## Crystals that contain iron and their calculated degrees of spin polarisation near the Fermi level

For 9 crystals that contain iron, the degrees of spin polarisation near the Fermi level were calculated with PBEsol, using VASP, and the results are collected in the table. The mean atomic mass is given for reference and is obtained from the formula alone.

| crystal | degree of spin polarisation (%) | mean atomic mass (u) |
|---|---|---|
| Fe3Mo3Sn2 (Amm2) | 1 | 87 |
| Fe3Si (P6_3/mmc) | 1 | 49 |
| AlFeO3 (R32) | 10 | 26 |
| Fe3Ni2Rh (P3m1) | 45 | 65 |
| Fe3Co3Pd (R3) | 60 | 64 |
| FeCoPd (Pmm2) | 62 | 74 |
| Fe4Co3Ni (P4/mmm) | 72 | 57 |
| Li2FeTe2 (P-4m2) | 85 | 65 |
| CrFeCoGe (F-43m) | 98 | 60 |

A mean degree of spin polarisation near the Fermi level of 73 % is found for the 4 crystals that contain cobalt, compared with 28 % for all others. Between the mean atomic mass and the degree of spin polarisation near the Fermi level, no consistent trend can be seen here.